Table of defect formation energy and outward shift of the neighbours for point defects in crystals that contain titanium

For 11 point defects in crystals that contain titanium, the defect formation energy and outward shift of the neighbours were calculated with PBEsol using VASP, and the results are collected in the following table.

```
crystal,crystal structure,defect,defect formation energy (eV),mean outward shift of neighbours (Å)
TiP2S6,Fdd2,"P-on-S antisite (site 2 of 3), cell of 36 atoms",2.147,-0.05
TiNbO4,Pmma,"Ti-on-Nb antisite, cell of 24 atoms",-2.105,-0.02
Ti2AuPt,P4/mmm,"Pt-on-Ti antisite, cell of 32 atoms",0.092,0.00
TiTaO4,Cmmm,"Ti-on-Ta antisite, cell of 24 atoms",-1.474,0.00
ZrTiN2,P4/mmm,"Zr vacancy, cell of 31 atoms",4.139,0.00
BaTiO3,cubic perovskite,"Ba vacancy, cell of 34 atoms",8.861,0.04
TiIrSi2,P2_1/m,"Ti-on-Ir antisite, cell of 32 atoms",0.774,0.07
TiSnPb2O6,I4mm,"Pb vacancy, cell of 29 atoms",4.722,0.08
Ba2ZrTiO6,Fm-3m,"Ba vacancy, cell of 39 atoms",8.884,0.08
HfTi3O8,C2/m,"O vacancy (site 3 of 3), cell of 35 atoms",4.878,0.28
MgTiB2O6,R-3,"B vacancy, cell of 39 atoms",10.434,0.28
```

Crystals with a larger outward shift of the neighbours tend to have a higher defect formation energy as well, although the relation is not strict. A case that does not fit is that of the Ti-on-Ta antisite in TiTaO4 and the P-on-S antisite in TiP2S6. The outward shift of the neighbours is 0.00 Å for the Ti-on-Ta antisite in TiTaO4 and -0.05 Å for the P-on-S antisite in TiP2S6, and the defect formation energy is -1.474 eV and 2.147 eV, so the crystal with the larger outward shift of the neighbours here has the lower defect formation energy. Averaged over the 7 crystals that contain oxygen, the outward shift of the neighbours is 0.11 Å. For the remaining crystals the mean is 0.01 Å. The defects are neutral, and their energies refer to atoms exchanged with the pure elements.